For 14 crystals that contain germanium, density, formation energy and volume per atom were computed at the MACE-MPA-0 level using MACE 0.3.16 and are summarized in the table. The mean atomic masses listed are formula-based values, not calculation results.

```
crystal     structure  density (g/cm³)  formation energy (eV/atom)  volume per atom (Å³)  mean atomic mass (u)
NiGe        NiAs type             7.63                      -0.275                 14.29                    66
VGe2           P6_222             7.42                      -0.163                 14.64                    65
CoNiSiGe       P2_1/m             7.17                      -0.394                 12.65                    55
Zr2HfGeO8       I-42m             6.90                      -3.147                 11.26                    47
LiAgGe       P6_3/mmc             6.04                      -0.172                 17.18                    62
Ge2Sb2Te5          Cm             5.83                      -0.097                 32.47                   114
Ge3PbSe2S2       Imm2             5.29                      -0.277                 25.39                    81
MgGeO3           Cmcm             5.11                      -2.138                  9.42                    29
ZrTi2GeO8       I-42m             5.04                      -2.854                 10.64                    32
Ge2SiN4        P2_1/m             4.56                      -0.462                 11.93                    33
Ge2SnS3        P4/mmm             4.55                      -0.248                 21.90                    60
Si4Ge4SnC        Imm2             4.34                       0.198                 20.40                    53
SiGe               P1             4.25                       0.176                 19.67                    50
Ge3P4           P-43m             3.89                       0.041                 20.83                    49
```

Crystals with a larger volume per atom tend to have a higher formation energy. Compared with VGe2, Ge3PbSe2S2 has a larger volume per atom (25.39 Å³ against 14.64 Å³), while its formation energy is lower (-0.277 eV/atom against -0.163 eV/atom). Whether each of these crystals can be made is not addressed by calculations of this kind, and some exist only in computation.